For 12 crystals of three elements, band gap, effective hole mass and density were calculated with SCAN using VASP 6.6.1. The results are listed below. Unlike the other columns, mean atomic mass follows from the formula alone.

| crystal | mean atomic mass (u) | band gap (eV) | hole mass (mₑ) | density (g/cm³) |
|---|---|---|---|---|
| CsAu3Se2 (P-3m1) | 146.96 | 2.159 | 0.56 | 7.9 |
| NbAu3Se4 (P-43m) | 124.96 | 0.555 | 0.39 | 7.8 |
| In2AsP (Pmn2_1) | 83.88 | 0.441 | 0.09 | 5.2 |
| HfSnO3 (P4mm) | 69.04 | 1.650 | 0.52 | 8.3 |
| HfSn3O8 (P-42m) | 55.22 | 2.435 | 1.31 | 8.2 |
| In3BN4 (P3m1) | 51.41 | 0.377 | 0.17 | 6.4 |
| Sc3BiO6 (R3) | 43.98 | 3.299 | 7.71 | 5.8 |
| CsScF4 (I-4m2) | 42.31 | 7.240 | 5.23 | 3.5 |
| Na2PtF6 (P-3m1) | 39.45 | 2.951 | 3.21 | 5.5 |
| YAlN2 (P4/mmm) | 35.98 | 0.845 | 0.28 | 5.0 |
| SrMgC4 (Cmmm) | 26.66 | 2.293 | 1.36 | 2.6 |
| ScH2F (P4/mmm) | 16.49 | 2.661 | 0.68 | 1.8 |

Crystals with a higher density mostly have a higher mean atomic mass as well. In3BN4 and In2AsP do not fit this pattern. Density is higher for In3BN4 (6.4 g/cm³ against 5.2 g/cm³), while its mean atomic mass is lower (51.41 u against 83.88 u).

With a volume per atom of 26.80 Å³ against 13.25 Å³, the atoms of In2AsP take up more room than those of In3BN4. This more than compensates for their higher mass and makes In2AsP the less dense crystal. HfSnO3 has the highest density, 8.3 g/cm³, and ScH2F the lowest, 1.8 g/cm³. The 3 crystals that contain fluorine have a mean density of 3.6 g/cm³. The others average 6.4 g/cm³.